### Calculated maximum atomic spin moment and change in volume per atom of point defects in crystals that contain aluminium

This page gathers maximum atomic spin moment and change in volume per atom for 12 point defects in crystals that contain aluminium. None of these numbers are measured. They come from r2SCAN calculations run in VASP 6.6.1.

| crystal | crystal structure | defect | max. spin moment of an atom (μB) | change in volume (%) |
|---|---|---|---|---|
| AlRu | CsCl type | 25% Gd | 6.91 | 16.459 |
| ScAlO3 | Pnma | 4.17% As | 0.34 | 5.279 |
| AlBN2 | P-4m2 | Pb-doped, cell of 32 atoms | 0.16 | 4.918 |
| Al2GaCo3 | P4/mmm | Pb-doped, cell of 24 atoms | 0.67 | 4.821 |
| CaTaAlO5 | C2/c | Cd-doped, cell of 32 atoms | 0.25 | 3.859 |
| YAlO3 | R32 | Sn-doped, cell of 40 atoms | 0.31 | 2.435 |
| YSc3Al2N6 | Cm | 8.33% C | 0.35 | 1.631 |
| AlN | wurtzite | 6.25% C | 0.32 | 1.135 |
| Al2CdS4 | I-4 | Ge-doped, cell of 35 atoms | 0.19 | 1.103 |
| ScAl2Ga3N6 | Cm | 8.33% C | 0.39 | 1.047 |
| AlPS4 | I-4 | 12.5% Ge | 0.10 | 0.408 |
| Al4As3P | P-43m | Ni-doped, cell of 32 atoms | 1.33 | -0.858 |

Knowing the maximum atomic spin moment of one of these crystals tells you little about its change in volume per atom. The largest change in volume per atom in the table belongs to AlRu with 25% Gd (16.459 %). The smallest change in volume per atom belongs to Ni-doped Al4As3P (-0.858 %).